Crystals of space group R-3m, Fermi velocity and density of states near the Fermi level

The following 11 crystals of space group R-3m are listed with their Fermi velocity and density of states near the Fermi level, as calculated in CP2K 2026.2 with PBE. All crystal structures come from a prior relaxation with PBEsol. Unlike the other values, the mean atomic mass is not computed. It is derived from the formula.

```
crystal  mean atomic mass (u)  mean Fermi velocity (×10⁵ m/s)  DOS within 0.2 eV of the Fermi level (states/eV per atom)
MgAg                     66.1                           11.88                                                        0.3
NbMo                     94.4                            5.96                                                        0.9
TiNbSi2                  49.2                            3.63                                                        0.6
Pd3Pt                   128.6                            3.09                                                        1.9
InAlSb2                  96.3                            8.02                                                        0.6
La2BiSb                 152.1                            6.00                                                        0.2
CuRu                     82.3                            4.09                                                        1.1
AlInBi2                 139.9                            8.70                                                        0.6
TaCu                    122.2                            5.35                                                        0.8
ZrTaC2                   74.0                            7.46                                                        0.3
AlGa                     48.4                           14.00                                                        0.4
```

Density of states near the Fermi level ranges from 0.2 states/eV per atom for La2BiSb to 1.9 states/eV per atom for Pd3Pt. Fermi velocity and density of states near the Fermi level tend to move in opposite directions: where Fermi velocity is higher, density of states near the Fermi level is mostly lower. Compare NbMo and TiNbSi2: Fermi velocity 5.96 ×10⁵ m/s against 3.63 ×10⁵ m/s, density of states near the Fermi level 0.9 states/eV per atom against 0.6 states/eV per atom. Here the higher Fermi velocity comes with a density of states near the Fermi level that is higher. Compared with La2BiSb, AlInBi2 too has the higher Fermi velocity (8.70 ×10⁵ m/s against 6.00 ×10⁵ m/s) but a density of states near the Fermi level that is higher (0.6 states/eV per atom against 0.2 states/eV per atom). The Fermi velocity of NbMo (5.96 ×10⁵ m/s) is close to that of La2BiSb (6.00 ×10⁵ m/s). Their densities of states near the Fermi level differ clearly: 0.9 states/eV per atom against 0.2 states/eV per atom.